## Summary of Debye temperature, longitudinal speed of sound and formation energy for crystals of space group C222

Listed below are 14 crystals of space group C222 together with their Debye temperature, longitudinal speed of sound and formation energy. These values were obtained from PET-OMAD-S calculations in UPET.

```json
[
  {"crystal": "AlIn4BBi4P2", "elastic Debye temperature (K)": 184, "longitudinal speed of sound (km/s)": 3.355, "formation energy (eV/atom)": 0.171},
  {"crystal": "AlGa2In3Sb6", "elastic Debye temperature (K)": 217, "longitudinal speed of sound (km/s)": 3.699, "formation energy (eV/atom)": -0.087},
  {"crystal": "AuPdSn8", "elastic Debye temperature (K)": 136, "longitudinal speed of sound (km/s)": 2.977, "formation energy (eV/atom)": -0.205},
  {"crystal": "AlGa2In3P6", "elastic Debye temperature (K)": 334, "longitudinal speed of sound (km/s)": 5.258, "formation energy (eV/atom)": -0.312},
  {"crystal": "Ga4Cu2AsPSe4", "elastic Debye temperature (K)": 289, "longitudinal speed of sound (km/s)": 4.542, "formation energy (eV/atom)": -0.420},
  {"crystal": "HfW2Si6", "elastic Debye temperature (K)": 497, "longitudinal speed of sound (km/s)": 6.119, "formation energy (eV/atom)": -0.440},
  {"crystal": "Al6SbAsP4", "elastic Debye temperature (K)": 415, "longitudinal speed of sound (km/s)": 6.384, "formation energy (eV/atom)": -0.440},
  {"crystal": "AlGa2In2N5", "elastic Debye temperature (K)": 499, "longitudinal speed of sound (km/s)": 6.542, "formation energy (eV/atom)": -0.498},
  {"crystal": "WMo2Si6", "elastic Debye temperature (K)": 587, "longitudinal speed of sound (km/s)": 7.129, "formation energy (eV/atom)": -0.516},
  {"crystal": "ZrTi2TaSi4Ge4", "elastic Debye temperature (K)": 497, "longitudinal speed of sound (km/s)": 6.161, "formation energy (eV/atom)": -0.550},
  {"crystal": "ZrHfTi2Si4Ge4", "elastic Debye temperature (K)": 471, "longitudinal speed of sound (km/s)": 5.947, "formation energy (eV/atom)": -0.564},
  {"crystal": "Hf2TiSi6", "elastic Debye temperature (K)": 463, "longitudinal speed of sound (km/s)": 5.952, "formation energy (eV/atom)": -0.594},
  {"crystal": "HfNb2Si6", "elastic Debye temperature (K)": 546, "longitudinal speed of sound (km/s)": 6.726, "formation energy (eV/atom)": -0.634},
  {"crystal": "Ti2TaSi6", "elastic Debye temperature (K)": 581, "longitudinal speed of sound (km/s)": 7.059, "formation energy (eV/atom)": -0.636}
]
```

A tendency is apparent: where the formation energy is higher, the Debye temperature is usually lower. This does not hold for AlGa2In2N5 and Hf2TiSi6. The formation energy is −0.498 eV/atom for AlGa2In2N5 and −0.594 eV/atom for Hf2TiSi6, whereas the Debye temperature is 499 K for AlGa2In2N5 and 463 K for Hf2TiSi6, so that the Debye temperature of AlGa2In2N5 is higher. For the 4 crystals in the table that contain indium, the mean formation energy amounts to −0.181 eV/atom. The remaining crystals average −0.500 eV/atom.